The table below lists the formation energy, minimum optical phonon frequency and maximum zone-centre phonon frequency without LO shift of 7 crystals of space group Cm, calculated with LDA in CP2K 2026.2.

\begin{tabular}{lrrr}
\hline
crystal & formation energy (eV/atom) & min. optical phonon at Γ (cm⁻¹) & max. phonon at Γ, no LO shift (cm⁻¹) \\
\hline
Bi2Sb2Te5S & -0.1885 & 36.6 & 169 \\
Sb4TeSe5 & -0.2169 & 49.4 & 200 \\
Zn2CdTe2Se & -0.4632 & 43.9 & 220 \\
ZnInCuSe3 & -0.4958 & 54.7 & 236 \\
Ga3InSb3As & -0.1568 & 37.7 & 248 \\
ZnGaCuSe3 & -0.5295 & 59.9 & 267 \\
Si6GeSn5 & 0.2142 & 28.8 & 473 \\
\hline
\end{tabular}

The formation energy and the minimum optical phonon frequency tend to move in opposite directions in this table, although not every pair of crystals follows the pattern. One exception is Sb4TeSe5, whose formation energy of −0.2169 eV/atom is higher than the −0.4632 eV/atom of Zn2CdTe2Se, whilst its minimum optical phonon frequency, 49.4 cm⁻¹, is higher than 43.9 cm⁻¹. The highest formation energy in the table belongs to Si6GeSn5 and the lowest formation energy to ZnGaCuSe3.